# Volume per atom and density, crystals that contain zirconium

The table lists volume per atom and density for 7 crystals that contain zirconium, calculated with SevenNet-0 in SevenNet.

| crystal | structure | volume per atom (Å³) | density (g/cm³) |
|---|---|---|---|
| ZrHf2GeO8 | I-42m | 11.1 | 8.1 |
| Zr2HfSe6 | P-3m1 | 23.7 | 6.5 |
| Zr3HfSe8 | R-3m | 23.7 | 6.3 |
| Ba3ZrTiSnO9 | Amm2 | 14.4 | 6.3 |
| ZrH | P4_2/mmc | 13.3 | 5.8 |
| ZrTiSi2 | P2_1/m | 16.4 | 4.9 |
| ZrTi2GeO8 | I-4m2 | 12.1 | 4.4 |

For the 3 crystals that contain oxygen, mean volume per atom is 12.5 Å³. For all others it is 19.3 Å³. In this set, volume per atom does not follow density in any clear way. Mean atomic mass (u) divided by volume per atom (Å³), multiplied by 1.6605, gives the density in g/cm³.